## Computed density, volume per atom and density of states near the Fermi level for crystals of space group P6_3/mmc

This memo covers 12 crystals of space group P6_3/mmc. Their density, volume per atom and density of states near the Fermi level come from PBEsol calculations run in Quantum ESPRESSO and are given in the table that follows.

| crystal | density (g/cm³) | volume per atom (Å³) | DOS within 0.2 eV of the Fermi level (states/eV per atom) |
|---|---|---|---|
| NiPdGe | 9.94 | 13.242 | 0.60 |
| Mg2PtPb | 9.22 | 20.311 | 0.20 |
| Mg2Ge | 3.50 | 19.196 | 0.32 |
| MoP | 7.47 | 14.115 | 0.43 |
| TlCuO2 | 8.16 | 15.252 | 0.68 |
| La3Al | 6.29 | 29.284 | 1.14 |
| NiAgO2 | 7.41 | 11.117 | 0.61 |
| ZrInNi2 | 8.64 | 15.541 | 0.66 |
| Ti2SnB | 6.01 | 15.562 | 0.35 |
| ScTe | 5.89 | 24.305 | 0.51 |
| HfAs | 10.88 | 19.342 | 0.27 |
| PdGe | 7.53 | 19.751 | 0.56 |

The density and the volume per atom of these crystals do not follow each other in any clear way. The rule to keep in mind: density = mean atomic mass / volume per atom. Take the mass in u and the volume in Å³, then multiply by 1.6605 to obtain g/cm³.